Computed gap between filled and empty levels and maximum atomic spin moment for point defects in crystals that contain germanium

The table below lists gap between filled and empty levels and maximum atomic spin moment for 9 point defects in crystals that contain germanium, calculated with RPBE in GPAW 26.7.0. Structures were not relaxed at this level but taken from a PBE relaxation.

| crystal | crystal structure | defect | gap between filled and empty levels (eV) | max. spin moment of an atom (μB) |
|---|---|---|---|---|
| ZnGeO3 | R-3 | 25% Ga | 0.00 | 0.09 |
| MgZnGe2O6 | R3 | 25% Ga | 0.00 | 0.10 |
| TiGeO4 | Pnc2 | Al-doped, cell of 24 atoms | 0.00 | 0.13 |
| RbKAl2Ge2O8 | P3 | 12.5% H | 0.12 | 0.19 |
| Mg2GeSnO6 | R3 | Mg vacancy (site 1 of 2), cell of 39 atoms | 0.04 | 0.19 |
| Si3GeO8 | C2 | Li interstitial, cell of 25 atoms | 0.38 | 0.22 |
| Ge3N4 | I-43d | 6.25% C | 0.89 | 0.24 |
| SiGeO4 | C222_1 | N-doped, cell of 24 atoms | 1.16 | 0.30 |
| Al2Ga2GeO8 | Cm | Al vacancy (6-fold site), cell of 25 atoms | 0.08 | 0.41 |

As a rule, maximum atomic spin moment and gap between filled and empty levels go up together here: a larger maximum atomic spin moment mostly comes with a larger gap between filled and empty levels. The Al vacancy in Al2Ga2GeO8 goes against this: its maximum atomic spin moment is larger than that of the Li interstitial in Si3GeO8 (0.41 μB against 0.22 μB), yet its gap between filled and empty levels is smaller (0.08 eV against 0.38 eV).